Calculated maximum gap near the Fermi level, change in volume per atom and distance to the site's neighbours of point defects in crystals that contain gallium

This page collects calculated maximum gap near the Fermi level, change in volume per atom and distance to the site's neighbours for 9 point defects in crystals that contain gallium. The calculations used r2SCAN as implemented in the unnamed plane-wave code.

```json
[
  {"crystal": "Ca2Ga2O5", "crystal structure": "Ima2", "defect": "S-doped, cell of 36 atoms", "max. gap near the Fermi level (eV)": 2.479, "change in volume (%)": 4.578, "mean distance to neighbours (Å)": 2.251},
  {"crystal": "Al2GaInN4", "crystal structure": "Cm", "defect": "Ge-doped, cell of 32 atoms", "max. gap near the Fermi level (eV)": 1.714, "change in volume (%)": 1.450, "mean distance to neighbours (Å)": 1.911},
  {"crystal": "AlGaIn2Sb4", "crystal structure": "Cm", "defect": "Hg-doped, cell of 32 atoms", "max. gap near the Fermi level (eV)": 0.377, "change in volume (%)": 0.870, "mean distance to neighbours (Å)": 2.788},
  {"crystal": "Al2Ga3InN6", "crystal structure": "Cm", "defect": "O-doped, cell of 36 atoms", "max. gap near the Fermi level (eV)": 2.016, "change in volume (%)": 0.850, "mean distance to neighbours (Å)": 1.994},
  {"crystal": "Ga4In3As2P5", "crystal structure": "Cm", "defect": "11.1% Sn", "max. gap near the Fermi level (eV)": 1.052, "change in volume (%)": 0.777, "mean distance to neighbours (Å)": 2.587},
  {"crystal": "NbGaO4", "crystal structure": "P2/c", "defect": "Ta-doped, cell of 48 atoms", "max. gap near the Fermi level (eV)": 3.619, "change in volume (%)": -0.034, "mean distance to neighbours (Å)": 1.997},
  {"crystal": "GaInAsP", "crystal structure": "I2_12_12_1", "defect": "12.5% Cd", "max. gap near the Fermi level (eV)": 0.930, "change in volume (%)": -0.177, "mean distance to neighbours (Å)": 2.591},
  {"crystal": "Sc2AlGaO6", "crystal structure": "Cm", "defect": "25% Mg", "max. gap near the Fermi level (eV)": 2.941, "change in volume (%)": -1.082, "mean distance to neighbours (Å)": 1.961},
  {"crystal": "InGaZnO4", "crystal structure": "R3m", "defect": "Cr-doped, cell of 28 atoms", "max. gap near the Fermi level (eV)": 1.579, "change in volume (%)": -2.391, "mean distance to neighbours (Å)": 2.046}
]
```

Crystals with a larger distance to the site's neighbours mostly have a smaller maximum gap near the Fermi level. Compare Ta-doped NbGaO4 and Ge-doped Al2GaInN4: the distance to the site's neighbours of Ta-doped NbGaO4 is larger (1.997 Å against 1.911 Å), while its maximum gap near the Fermi level of 3.619 eV is larger than the 1.714 eV of Ge-doped Al2GaInN4. Of all entries, Hg-doped AlGaIn2Sb4 reaches the largest distance to the site's neighbours with 2.788 Å, while Ge-doped Al2GaInN4 stays at 1.911 Å, the smallest value listed.